# Calculated formation energy and mean nearest-neighbour distance of crystals that contain aluminium

For each of 10 crystals that contain aluminium, the file records the formation energy and mean nearest-neighbour distance as calculated with PBEsol using VASP.

```
crystal              formation energy (eV/atom)  mean nearest-neighbour distance (Å)
AlGa6InN8 (P-42m)                         −0.63                                1.944
TiAl2BiO6 (R3)                            −2.51                                1.947
Sc2Al2As3N (I4/mmm)                       −0.85                                2.320
Al8CoNi4Ag (P2/m)                         −0.50                                2.415
Al4NiCu2Rh (Pmm2)                         −0.55                                2.517
Al2CuIr (Cmme)                            −0.67                                2.540
ZrHfAl2Ni2 (P-62m)                        −0.66                                2.549
YAl2SiGe (P3m1)                           −0.43                                2.591
Al3InPd2 (Fmm2)                           −0.49                                2.630
Al3InSb4 (Pm-3m)                           0.05                                2.897
```

The values of mean nearest-neighbour distance span from 1.944 Å (AlGa6InN8) up to 2.897 Å (Al3InSb4). In most cases, the entries with a higher formation energy are also those with a larger mean nearest-neighbour distance. The trend does not hold for Al8CoNi4Ag and ZrHfAl2Ni2. Although Al8CoNi4Ag has the higher formation energy of the two (−0.50 eV/atom versus −0.66 eV/atom), its mean nearest-neighbour distance of 2.415 Å is smaller than that of ZrHfAl2Ni2 (2.549 Å).